The table below lists the maximum shift of a host atom and outward shift of the neighbours of 12 point defects in crystals that contain selenium, as I calculated them with r2SCAN+D3(BJ) in VASP.

```
crystal     crystal structure                                                defect  max. shift of a host atom (Å)  mean outward shift of neighbours (Å)
TiSnTe2Se2                 Pm  Se vacancy (next to 2 Sn and 1 Ti), cell of 23 atoms                          0.499                                 −0.03
NbW3Se8                  Pmm2            Se vacancy (site 1 of 4), cell of 23 atoms                          0.082                                 −0.06
PtSnSe4                 P-3m1    Sn-on-Se antisite (next to 3 Pt), cell of 24 atoms                          0.201                                  0.00
NbMoSe4                 P-6m2                   Mo-on-Nb antisite, cell of 24 atoms                          0.082                                 −0.04
W2Se3S                 Pmn2_1            Se vacancy (site 2 of 3), cell of 23 atoms                          0.132                                 −0.08
W2SeS3                   P3m1       S-on-W antisite (next to 6 S), cell of 24 atoms                          0.141                                  0.05
TaWSe2S2                 P3m1                    Ta-on-W antisite, cell of 24 atoms                          0.033                                  0.02
HfTiTe2Se2               P3m1                   Ti-on-Hf antisite, cell of 24 atoms                          0.075                                 −0.06
Hf2TeSe2S                P3m1                    Se-on-S antisite, cell of 24 atoms                          0.049                                  0.04
InSe                 P6_3/mmc                          In vacancy, cell of 31 atoms                          1.346                                 −0.74
Pt2TeSe2S                P3m1           Pt vacancy (next to 6 Se), cell of 23 atoms                          0.451                                 −0.01
TiMoSeS3                 P3m1                          Se vacancy, cell of 23 atoms                          0.661                                  0.23
```

There is no clear tendency linking the maximum shift of a host atom with the outward shift of the neighbours among these crystals. Of the crystals listed, the Se vacancy in TiMoSeS3 has the largest outward shift of the neighbours (0.23 Å) and the In vacancy in InSe the smallest outward shift of the neighbours (−0.74 Å).